### Elastic constant C11, transverse speed of sound and Young's modulus for crystals that contain palladium

The following elastic constant C11, transverse speed of sound and Young's modulus of 8 crystals that contain palladium come from calculations I ran in SevenNet 0.13.0 with SevenNet-0.

| crystal | structure | C11 (GPa) | transverse speed of sound (km/s) | Young's modulus (GPa) |
|---|---|---|---|---|
| CoNi2Pd | P-6m2 | 286.24 | 2.52 | 166 |
| Co2Cu4PdPt | P4mm | 245.77 | 2.02 | 124 |
| FePd | WC type | 143.21 | 2.18 | 122 |
| YbPd5 | P6/mmm | 168.35 | 1.98 | 113 |
| Co3Pd4Sn4 | P3m1 | 158.94 | 1.40 | 55 |
| NiPdSi | P3m1 | 216.15 | 1.53 | 54 |
| NiPdSn2 | P-3m1 | 117.24 | 1.42 | 49 |
| Pd3GePb2 | R-3m | 104.94 | 1.08 | 38 |

The elastic constant C11 ranges from 104.94 GPa for Pd3GePb2 to 286.24 GPa for CoNi2Pd. I see a general tendency for elastic constant C11 and Young's modulus to increase together. NiPdSi goes against this. Its elastic constant C11 is higher than that of FePd (216.15 GPa against 143.21 GPa), yet its Young's modulus is lower (54 GPa against 122 GPa). Taking only the 3 crystals that contain cobalt, the mean elastic constant C11 is 230.32 GPa, compared with 149.98 GPa for all other entries.